Crystals of the Cu3Au type: calculated lattice parameter a, minimum optical phonon frequency and maximum zone-centre phonon frequency without LO shift

For this exercise we took 11 crystals of the Cu3Au type and calculated their lattice parameter a, minimum optical phonon frequency and maximum zone-centre phonon frequency without LO shift with PBEsol, using CP2K. The results are in the table.

\begin{tabular}{lrrr}
\hline
crystal & a (Å) & min. optical phonon at Γ (cm⁻¹) & max. phonon at Γ, no LO shift (cm⁻¹) \\
\hline
La3Sn & 5.024 & 80.3 & 115.38 \\
CaPb3 & 4.978 & 42.0 & 146.97 \\
ZnAg3 & 4.006 & 20.8 & 178.44 \\
YGa3 & 4.219 & -99.4 & 193.04 \\
Pd3Sn & 4.014 & 112.7 & 200.81 \\
NbRu3 & 3.870 & 142.7 & 209.84 \\
Ti3Sn & 4.142 & 153.2 & 239.96 \\
Cu3Pd & 3.669 & 163.9 & 259.92 \\
TiNi3 & 3.556 & 205.5 & 283.07 \\
GaNi3 & 3.531 & 183.5 & 286.49 \\
Fe3Pt & 3.691 & 134.0 & 287.09 \\
\hline
\end{tabular}

Of all the crystals, La3Sn had the largest lattice parameter a (5.024 Å), while GaNi3 had the smallest (3.531 Å). As a rule, a larger lattice parameter a went along with a lower maximum zone-centre phonon frequency without LO shift in this table. The rule was a tendency, and it had exceptions. Not all crystals followed this. Compared with ZnAg3, Ti3Sn had a larger lattice parameter a, 4.142 Å against 4.006 Å, and still a higher maximum zone-centre phonon frequency without LO shift, 239.96 cm⁻¹ against 178.44 cm⁻¹. Fe3Pt was also an exception: its lattice parameter a was larger than that of TiNi3 (3.691 Å against 3.556 Å), yet its maximum zone-centre phonon frequency without LO shift was higher (287.09 cm⁻¹ against 283.07 cm⁻¹). Among the crystals, 3 contain tin. Their mean lattice parameter a was 4.393 Å, while the others had a mean lattice parameter a of 3.940 Å. As a reminder for beginners, the negative entries in the phonon table were not real negative frequencies. They marked imaginary frequencies, and these told us that the structure was unstable in this form.